Each of the 10 crystals of space group P6_422 below appears with its maximum zone-centre phonon frequency without LO shift, minimum optical phonon frequency and mean nearest-neighbour distance, computed with MACE-MPA-0 in MACE.

| crystal | max. phonon at Γ, no LO shift (cm⁻¹) | min. optical phonon at Γ (cm⁻¹) | mean nearest-neighbour distance (Å) |
|---|---|---|---|
| MoSn2 | 154 | 66.3 | 2.880 |
| ZnTe | 178 | 45.0 | 2.714 |
| MgTe | 282 | 34.7 | 2.838 |
| VGa2 | 228 | 60.6 | 2.600 |
| WSn2 | 154 | 51.0 | 2.902 |
| HgTe | 124 | -33.1 | 2.898 |
| BSbO4 | 975 | -145.6 | 1.546 |
| MoPb2 | 130 | 41.1 | 2.988 |
| CrSn2 | 147 | 29.9 | 2.971 |
| CdTe | 145 | 25.4 | 2.896 |

In general, a higher maximum zone-centre phonon frequency without LO shift goes with a smaller mean nearest-neighbour distance in this table, though not in every case. One case against the tendency: WSn2, with a higher maximum zone-centre phonon frequency without LO shift than CdTe (154 cm⁻¹ against 145 cm⁻¹), has a mean nearest-neighbour distance of 2.902 Å, which is larger than the 2.896 Å of CdTe.

Of all entries, MoPb2 has the largest mean nearest-neighbour distance (2.988 Å) and BSbO4 the smallest (1.546 Å). The mean nearest-neighbour distance shows no steady trend along CrSn2 2.971 Å, MoSn2 2.880 Å, WSn2 2.902 Å, where a single element is replaced by the next one down its group. By convention, the table gives imaginary frequencies with a minus sign. Any negative entry signals that the structure is not stable in its present form.